Table of maximum gap near the Fermi level and maximum shift of a host atom for point defects in crystals that contain gallium

Calculated values of maximum gap near the Fermi level and maximum shift of a host atom are given below for 11 point defects in crystals that contain gallium. All were obtained with r2SCAN in VASP 6.6.1.

```
crystal	crystal structure	defect	max. gap near the Fermi level (eV)	max. shift of a host atom (Å)
LiGaS2	Pna2_1	Li-on-S antisite (site 1 of 2), cell of 32 atoms	1.5	2.24
Ga2HgS4	I-4	H interstitial, cell of 36 atoms	2.0	0.43
Ga2Te5	I4/m	Te vacancy (3-fold site), cell of 27 atoms	0.9	0.42
GaSb3Te2Se4	–	Sb vacancy (site 1 of 3), sheet, cell of 19 atoms	0.3	0.26
Al4GaAsP4	Cm	Al-on-P antisite (site 2 of 4), cell of 30 atoms	0.5	0.19
Al2GaInO6	R3	Ga-on-In antisite, cell of 40 atoms	4.0	0.16
AlGaB4N6	Pm	F interstitial, cell of 25 atoms	3.2	0.15
AlGaIn2P4	R3m	Ga-on-In antisite (site 2 of 2), cell of 32 atoms	1.3	0.15
Al5GaN6	P31m	N vacancy (site 1 of 3), cell of 35 atoms	2.4	0.08
GaB5As6	Pmm2	Ga-on-As antisite (site 3 of 4), cell of 24 atoms	0.4	0.07
Al3Ga2Sb5	Imm2	Al-on-Ga antisite, cell of 30 atoms	1.2	0.01
```

The maximum shift of a host atom is largest for the Li-on-S antisite in LiGaS2, with 2.24 Å, and smallest for the Al-on-Ga antisite in Al3Ga2Sb5, with 0.01 Å. For the crystals listed, the maximum gap near the Fermi level shows no clear dependence on the maximum shift of a host atom.